Crystals of four elements: density and shear modulus

Below are 13 crystals of four elements. For each one the density and shear modulus were calculated with PET-MAD-S 1.6, using UPET.

```
crystal       structure  density (g/cm³)  shear modulus (GPa)
Sc3AlGa3N7           Cm             5.49                  133
Cu2SiSeS2          Imm2             4.45                   32
Mg7Te5SeS            Cm             3.55                   15
Zr2Ta2Si3Ge          Pm             8.42                   72
Ta2Mo2CN           P2/m            12.44                   83
ScZn2S3F          P-6m2             4.42                   13
Al2InBAs4            Pm             4.62                   45
Ti2TaNbSi8           Pm             5.72                   96
Zr2Hf2C3N           R3m             9.71                  160
Al2In3Sb3As2        R3m             5.07                   25
RbK3ZnP2            R3m             2.23                    8
NbVMoSi6             P2             5.63                  149
GaInSbAs           P3m1             5.50                   28
```

Of all the crystals, Zr2Hf2C3N has the highest shear modulus. It is 160 GPa. At the other end stands RbK3ZnP2, with 8 GPa. There is a trend. A higher shear modulus tends to go with a higher density. Not every pair follows the trend. Take Sc3AlGa3N7 and Zr2Ta2Si3Ge, with a shear modulus of 133 GPa and 72 GPa. The density values are 5.49 g/cm³ and 8.42 g/cm³. So the density of Sc3AlGa3N7 is lower, against the trend.